The distance to the site's neighbours and density of states near the Fermi level of point defects in crystals that contain niobium from calculation

Below are the distance to the site's neighbours and density of states near the Fermi level of 8 point defects in crystals that contain niobium. They were calculated, not measured. The method was r2SCAN, and the program was the unnamed code.

```
crystal    crystal structure                      defect  mean distance to neighbours (Å)  DOS within 0.4 eV of the Fermi level (states/eV per atom)
Nb                       bcc  Ce-doped, cell of 32 atoms                            2.901                                                       1.35
Ta2NbW5                 P2/m                      25% Hf                            2.816                                                       0.64
Nb3Te                  Pm-3n                    12.5% Se                            2.905                                                       0.49
Nb2C               CdI2 type  Si-doped, cell of 27 atoms                            2.371                                                       0.47
NbIr3             Cu3Au type                    4.17% Co                            2.725                                                       0.41
Ta2Nb4C3                  Cm  Mo-doped, cell of 27 atoms                            2.162                                                       0.34
TaNb3Al12               P2/m  Ni-doped, cell of 32 atoms                            2.784                                                       0.30
NbN                  WC type                    5.56% Mo                            2.209                                                       0.09
```

The density of states near the Fermi level and the distance to the site's neighbours tend to rise together. This holds for most, though not necessarily all, entries. Si-doped Nb2C does not fit this pattern when set beside Ni-doped TaNb3Al12. Its density of states near the Fermi level is higher, 0.47 states/eV per atom against 0.30 states/eV per atom. Its distance to the site's neighbours is smaller, 2.371 Å against 2.784 Å.